LDA calculations in GPAW give the maximum atomic spin moment and gap between filled and empty levels shown below for 13 point defects in crystals that contain nitrogen. The geometries come from an earlier PBEsol relaxation.

| crystal | crystal structure | defect | max. spin moment of an atom (μB) | gap between filled and empty levels (eV) |
|---|---|---|---|---|
| Ga2AsN | P-4m2 | Ga-on-As antisite, cell of 32 atoms | 0.000 | 0.00 |
| NaNO3 | R-3c | 25% Si | 0.174 | 0.00 |
| SiGeN2O | Cm | N vacancy (next to 2 Ge and 1 Si), cell of 29 atoms | 0.119 | 0.14 |
| GaAl3N4 | P-43m | C-doped, cell of 32 atoms | 0.161 | 0.00 |
| Si5GeN8 | Pm | 6.25% C | 0.217 | 0.29 |
| LiH2N | I-4 | Li vacancy (4-fold site), cell of 31 atoms | 0.071 | 0.00 |
| Si2N2O | Cmc2_1 | N vacancy, cell of 29 atoms | 0.171 | 0.42 |
| Si3N4 | I-43d | C-doped, cell of 28 atoms | 0.224 | 0.54 |
| AlBN2 | Pm | N interstitial, cell of 33 atoms | 0.174 | 0.22 |
| Ge3N4 | I-43d | 3.12% C | 0.229 | 0.72 |
| Ga5InN6 | R3 | Ga vacancy (site 2 of 3), cell of 23 atoms | 0.273 | 0.15 |
| MgSiN2 | I-42d | 25% Al | 0.077 | 0.00 |
| Si3Ge3N8 | R3 | Ga-doped, cell of 28 atoms | 0.048 | 0.00 |

Where the gap between filled and empty levels is larger, the maximum atomic spin moment is usually larger too. Compared with NaNO3 with 25% Si, the N vacancy in SiGeN2O has a larger gap between filled and empty levels (0.14 eV, 0.00 eV) and still a smaller maximum atomic spin moment (0.119 μB, 0.174 μB).